A table of volume per atom and density for crystals that contain titanium

The following table collects volume per atom and density for 15 crystals that contain titanium. These are calculated values, obtained with MACE-MPA-0 using MACE. We should keep in mind that the mean atomic mass is taken from the formula. It is not a calculated result.

| crystal | structure | mean atomic mass (u) | volume per atom (Å³) | density (g/cm³) |
|---|---|---|---|---|
| Li2TiCoO4 | P1 | 23.1 | 9.265 | 4.137 |
| Ti3NbAl12 | Im-3m | 35.0 | 15.594 | 3.729 |
| HfTi2Si3C6 | P31m | 35.9 | 12.124 | 4.914 |
| TiSnO4 | P2_1/c | 38.4 | 10.654 | 5.989 |
| ZrHfTiGeO8 | P222 | 43.2 | 10.666 | 6.723 |
| BaSrZrTiO6 | Pmmm | 46.0 | 13.864 | 5.510 |
| Hf4Ti2SiGeO16 | Pmmm | 48.6 | 11.200 | 7.205 |
| ZrTi2NbSi4 | Pm | 49.0 | 15.747 | 5.170 |
| K2TiPbO4 | I-4m2 | 49.7 | 16.137 | 5.110 |
| Ba2TiRuO6 | C2/m | 52.0 | 13.757 | 6.272 |
| ZrHfTi2N4 | Cm | 52.7 | 10.888 | 8.035 |
| Ti2Mo2Si5Ge3 | Amm2 | 53.8 | 14.243 | 6.276 |
| TiZn2Pd | P4/mmm | 71.3 | 15.102 | 7.836 |
| TiSn | P6_3mc | 83.3 | 24.079 | 5.744 |
| TiPd7 | I4/mmm | 99.1 | 15.298 | 10.757 |

The density ranges from 3.729 g/cm³ for Ti3NbAl12 to 10.757 g/cm³ for TiPd7. If we compare the mean atomic mass with the density, we see a general tendency for a higher mean atomic mass to come with a higher density. We should not read too much into this tendency. For TiSn the mean atomic mass is 83.3 u and for Hf4Ti2SiGeO16 it is 48.6 u, so TiSn has the higher mean atomic mass. Its density, however, is lower, at 5.744 g/cm³ against 7.205 g/cm³. TiSn has heavier atoms than Hf4Ti2SiGeO16, yet it is less dense. This follows from the room its atoms occupy, 24.079 Å³ per atom against 11.200 Å³, since density is the mean atomic mass divided by the volume per atom. A further exception is K2TiPbO4 compared with TiSnO4: its mean atomic mass is higher (49.7 u against 38.4 u), yet its density is lower (5.110 g/cm³ against 5.989 g/cm³). Although the atoms of K2TiPbO4 are heavier, it is the less dense of the two. They take up more room, 16.137 Å³ per atom against 10.654 Å³ for TiSnO4, and since density is the mean atomic mass divided by the volume per atom, this explains the difference.